We report calculated substitution energy and density of states near the Fermi level for 8 lead-doped crystals that contain palladium. Calculations used r2SCAN in the unnamed code.

| crystal | crystal structure | defect | substitution energy (eV) | DOS within 0.4 eV of the Fermi level (states/eV per atom) |
|---|---|---|---|---|
| In3Pd2 | P-3m1 | Pb-doped, cell of 30 atoms | 0.9 | 0.28 |
| InPd3 | I4/mmm | Pb-doped, cell of 32 atoms | 0.8 | 0.45 |
| BaZnPdSb2 | P4/nmm | Pb-doped, cell of 30 atoms | 0.4 | 0.27 |
| Co3PdSi3Ge | R3 | Pb-doped, cell of 32 atoms | 2.3 | 0.37 |
| PdSe2 | Pa-3 | Pb-doped, cell of 24 atoms | 0.5 | 0.53 |
| Ga5Pd | I4/mcm | Pb-doped, cell of 24 atoms | 1.4 | 0.23 |
| Pd9Sn2Bi | P4/mmm | Pb-doped, cell of 24 atoms | 0.7 | 0.34 |
| Mg2AgPd | P4/mmm | Pb-doped, cell of 32 atoms | 0.3 | 0.30 |

Density of states near the Fermi level and substitution energy show no systematic correlation here. The substitution energy ranges from 0.3 eV for Pb-doped Mg2AgPd to 2.3 eV for Pb-doped Co3PdSi3Ge. Defects are treated in the neutral charge state. Formation energies are given relative to the pure elements as reservoirs.